Computed values: linear thermal expansion coefficient at 300 K, Debye temperature and longitudinal speed of sound of crystals of four elements

Below are 10 crystals of four elements. For each, the linear thermal expansion coefficient at 300 K, Debye temperature and longitudinal speed of sound were calculated. The calculations used PBEsol in VASP.

```
crystal      structure  linear thermal expansion at 300 K (×10⁻⁶/K)  elastic Debye temperature (K)  longitudinal speed of sound (km/s)
LuScP2O8         I-4m2                                            5                            577                                7.13
MgCd2Te2Se        P3m1                                            5                            176                                3.45
SrZnAsF         P4/nmm                                           17                            307                                4.36
ZrHf3Ni4Sn4      P-43m                                            8                            360                                4.99
InBPN              R3m                                            5                            531                                6.78
Hf2Ni2GeSn       P-4m2                                            8                            365                                4.97
SrCa2BiN        P4/mmm                                           14                            332                                4.68
SrZnPF          P4/nmm                                           16                            359                                4.94
Y3ScPt4Sb4       P-43m                                            9                            279                                4.40
Na2In2Se3S          Cm                                           20                            269                                4.01
```

The longitudinal speed of sound is highest for LuScP2O8 and lowest for MgCd2Te2Se. The values are 7.13 km/s and 3.45 km/s. The longitudinal speed of sound tends to follow the Debye temperature. It is mostly higher where the Debye temperature is higher.

SrZnAsF and Y3ScPt4Sb4 break the tendency. With 307 K, the Debye temperature of SrZnAsF is higher than the 279 K of Y3ScPt4Sb4. Its longitudinal speed of sound, 4.36 km/s, is lower than the 4.40 km/s of Y3ScPt4Sb4. 3 crystals in the table contain phosphorus. Their mean longitudinal speed of sound is 6.28 km/s. The others average 4.41 km/s.